### Computed band gaps for crystals that contain silicon

Below are the band gaps of 13 crystals that contain silicon, obtained from HSE03 calculations in VASP 6.6.1. Geometries come from a separate, earlier relaxation with PBE. The mean atomic mass is independent of the calculations, being determined by the formula.

| crystal | structure | band gap (eV) | mean atomic mass (u) |
|---|---|---|---|
| Si3Ge7 | Cm | 0.866 | 59.3 |
| TiSiO4 | I4_1md | 3.014 | 23.3 |
| Si3Ge5 | P-43m | 0.733 | 55.9 |
| TiSiO4 | C2 | 5.162 | 23.3 |
| SiGe | Pmma | 0.790 | 50.4 |
| Si5GeN8 | Pm | 5.204 | 23.2 |
| SiGe2 | I-4m2 | 0.967 | 57.8 |
| ZrSiO4 | C2 | 6.075 | 30.6 |
| SiGe | Cm | 0.975 | 50.4 |
| HfSi2O6 | C2 | 6.429 | 36.7 |
| SiGe3 | R-3m | 0.757 | 61.5 |
| HfSiO4 | C2 | 5.993 | 45.1 |
| ScGaSi2O7 | C2 | 5.548 | 25.7 |

Ordered by mean atomic mass, the crystals fall roughly into the reverse order of band gap. Compared with Si5GeN8, HfSi2O6 has a higher mean atomic mass (36.7 u against 23.2 u) but a larger band gap (6.429 eV against 5.204 eV), contrary to the trend. The same irregularity appears for HfSiO4 relative to TiSiO4 (I4_1md): a higher mean atomic mass of 45.1 u, compared with 23.3 u, goes with a larger band gap of 5.993 eV, compared with 3.014 eV. A mean band gap of 1.470 eV is found for the 7 crystals that contain germanium, compared with 5.370 eV for all others. The band gap shows no steady trend down the group in TiSiO4 (C2) 5.162 eV, ZrSiO4 6.075 eV, HfSiO4 5.993 eV. Among these crystals, the band gap is largest for HfSi2O6 (6.429 eV) and smallest for Si3Ge5 (0.733 eV).